**Calculated band gap and effective hole mass for crystals that contain phosphorus**

For 6 crystals that contain phosphorus I calculated the band gap and effective hole mass with PBEsol+D3, using GPAW 26.7.0. The results are in the table. Before these calculations I had relaxed all crystal structures with PBEsol. Unlike the other columns, the mean atomic mass follows directly from the formula.

| crystal | band gap (eV) | hole mass (mₑ) | mean atomic mass (u) |
|---|---|---|---|
| Al3InP4 (P-4m2) | 1.4 | 0.30 | 40 |
| Ga3InP4 (P-4m2) | 1.3 | 0.19 | 56 |
| Al2Ga4As3P3 (P1) | 1.3 | 0.19 | 54 |
| Al4As3P (Amm2) | 1.2 | 0.25 | 45 |
| Al3SbAsP (C222_1) | 1.0 | 0.24 | 51 |
| Al4Bi2SbP (I-42m) | 0.5 | 0.12 | 85 |

Al3InP4 has the largest effective hole mass in the table, 0.30 mₑ, and Al4Bi2SbP has the smallest effective hole mass, 0.12 mₑ. As a rule in this table, a larger effective hole mass goes together with a lower mean atomic mass.